Using r2SCAN in the unnamed plane-wave code, we computed the change in volume per atom and distance to the site's neighbours of 18 point defects in crystals that contain germanium. The table summarizes what came out.

\begin{tabular}{lrrrr}
\hline
crystal & crystal structure & defect & change in volume (\%) & mean distance to neighbours (Å) \\
\hline
FeGe2 & I4/mcm & Ni-doped, cell of 24 atoms & -0.9 & 2.54 \\
Ge2SnTe2Se & Cm & In-doped, cell of 24 atoms & -0.6 & 3.10 \\
Zr3GeO8 & Cmmm & Sb-doped, cell of 48 atoms & 0.1 & 2.07 \\
In2GeTe & I-42d & As-doped, cell of 32 atoms & 0.8 & 2.68 \\
Ge4Te3S & Cm & 6.25\% Ga & -0.4 & 2.48 \\
Si7Ge & Cm & 3.57\% Al & 0.8 & 2.44 \\
Cu2GeSe3 & Imm2 & Al-doped, cell of 30 atoms & -0.5 & 2.42 \\
Ge3N4 & P6\_3/m & 6.25\% O & 1.7 & 1.91 \\
Ge & P6\_3/mmc & P-doped, cell of 32 atoms & 0.2 & 2.44 \\
GeSn3C2 & P3m1 & 25\% N & 0.8 & 2.24 \\
Si5Ge7Sn2 & Imm2 & B-doped, cell of 28 atoms & -3.0 & 2.17 \\
ZnAg2GeSe4 & I-4 & As-doped, cell of 32 atoms & -0.2 & 2.48 \\
Si5Ge7 & C2 & 20\% Ga & 1.4 & 2.42 \\
V3Ge & Pm-3n & 8.33\% Mo & 1.1 & 2.77 \\
Si5GeN8 & I-4 & 10\% In & 4.6 & 2.09 \\
SiGe9 & I-4m2 & Al-doped, cell of 50 atoms & 0.5 & 2.46 \\
Li2GeO3 & Cmc2\_1 & Al-doped, cell of 36 atoms & -0.2 & 1.76 \\
Si3GeC2 & Cmc2\_1 & Bi-doped, cell of 24 atoms & 1.3 & 2.67 \\
\hline
\end{tabular}

In this table, distance to the site's neighbours and change in volume per atom show no clear relation to each other. The mean change in volume per atom is -0.9 % among the 3 crystals that contain tin and 0.7 % among those that do not. The largest change in volume per atom in the table belongs to Si5GeN8 with 10% In, and the smallest change in volume per atom belongs to B-doped Si5Ge7Sn2.